Using GPAW with WC, the electron affinity, ionisation energy and minimum direct gap were calculated for 9 films with (100) faces. The table below shows what came out. The atomic positions and cell shapes come from an earlier relaxation with PBEsol.

| crystal | crystal structure | film | electron affinity (eV) | ionisation energy (eV) | minimum direct gap (eV) |
|---|---|---|---|---|---|
| PbCl2(100) | Pnma | 7.5 Å | 2.7 | 5.42 | 2.812 |
| Si2Sn(100) | I4_1/amd | 8.2 Å, H-capped | 3.7 | 4.39 | 0.643 |
| AlIn2Sb3(100) | I-4m2 | 9.1 Å | 3.8 | 4.53 | 0.852 |
| SiO2(100) | rutile | 6.3 Å | 4.0 | 8.61 | 4.655 |
| Bi2Se3(100) | Pnma | 17.5 Å | 4.3 | 5.27 | 0.994 |
| Al2GaP3(100) | Imm2 | 7.7 Å | 4.4 | 5.65 | 1.550 |
| GaInS2(100) | Pmn2_1 | 7.5 Å | 4.4 | 5.83 | 1.447 |
| HfTiO4(100) | Pmma | 7.8 Å | 4.6 | 6.87 | 2.741 |
| GaPO4(100) | I-4 | 4.9 Å | 5.2 | 8.23 | 3.093 |

The crystal with the largest minimum direct gap is SiO2(100) (4.655 eV), and the one with the smallest minimum direct gap is Si2Sn(100) (0.643 eV). There is a tendency in the table: where the ionisation energy is higher, the minimum direct gap is usually larger as well. It is a tendency, not a strict law, so some crystals may not follow it. One exception is given by GaInS2(100) and PbCl2(100), with values of ionisation energy of 5.83 eV and 5.42 eV and values of minimum direct gap of 1.447 eV and 2.812 eV. Here the crystal with the higher ionisation energy, GaInS2(100), has the smaller minimum direct gap.